A table of minimum optical phonon frequency and longitudinal speed of sound for crystals of four elements

The table below collects the minimum optical phonon frequency and longitudinal speed of sound of 11 crystals of four elements, all of them calculated with SevenNet-0 in SevenNet.

```
crystal	structure	min. optical phonon at Γ (cm⁻¹)	longitudinal speed of sound (km/s)
InBSbAs	Pm	20.45	2.443
TaPb2BiO6	R-3	-40.42	4.107
Mg3Cd3SeS5	Pmm2	45.41	4.869
HfTiW2Si4	Pmm2	28.18	5.249
Zr2TaWSi4	Pm	85.38	5.272
GaInSn2O6	R3	78.24	5.515
BaHf2SnO6	P4/mmm	-154.29	5.873
Ba3ZrSn2O9	Cmmm	77.06	6.223
ZrTiMn2O6	R3	107.10	6.300
HfTiNbN3	P3m1	96.28	6.548
Si2GeSnO8	C2/m	137.67	8.744
```

The highest longitudinal speed of sound in the table belongs to Si2GeSnO8 and the lowest to InBSbAs, the two values being 8.744 km/s and 2.443 km/s. A tendency can be seen between the two properties, in that a higher longitudinal speed of sound usually comes with a higher minimum optical phonon frequency. A departure from this tendency is seen for BaHf2SnO6 and Mg3Cd3SeS5. Of the two, BaHf2SnO6 has the higher longitudinal speed of sound, 5.873 km/s compared with 4.869 km/s, whereas its minimum optical phonon frequency, -154.29 cm⁻¹, is lower than the 45.41 cm⁻¹ of Mg3Cd3SeS5. The 4 crystals that contain tin have a mean longitudinal speed of sound of 6.589 km/s, whereas the others average 4.970 km/s. Following common practice, the table reports imaginary phonon frequencies as negative values, and each of these indicates that the structure, as given, is not stable.